# Crystals that contain cadmium compared by density and volume per atom

For 9 crystals that contain cadmium, the density and volume per atom were calculated in CP2K 2026.2 at the PBE+D3(BJ) level and are listed below. The mean atomic mass is not a calculated result. It follows directly from the formula.

```
crystal     structure  mean atomic mass (u)  density (g/cm³)  volume per atom (Å³)
ZnCdTe2         I-42d                108.25            5.673                 31.68
In2CdSe4        P-42m                 93.99            5.433                 28.73
ZnCdTeSe        P-4m2                 96.09            5.575                 28.62
Zn3CdTe2S2       Cmm2                 78.48            5.158                 25.27
MgCdGe2As4     P222_1                 72.71            4.802                 25.14
CdSe        NiAs type                 95.69            6.883                 23.09
CdZnS2           P3m1                 60.48            4.482                 22.40
CdSnO2           Amm2                 65.78            6.341                 17.23
K2ZnCdO3         P2_1                 43.43            4.296                 16.78
```

Crystals with a larger volume per atom mostly have a higher mean atomic mass as well, though not in every case. Against the tendency, Zn3CdTe2S2 shows a larger volume per atom than CdSe (25.27 Å³ vs. 23.09 Å³), while its mean atomic mass is lower (78.48 u vs. 95.69 u). Of all entries, ZnCdTe2 has the largest volume per atom at 31.68 Å³, while K2ZnCdO3 has the smallest at 16.78 Å³.

These results say nothing about whether each crystal can be made. Several of the candidates exist only on paper.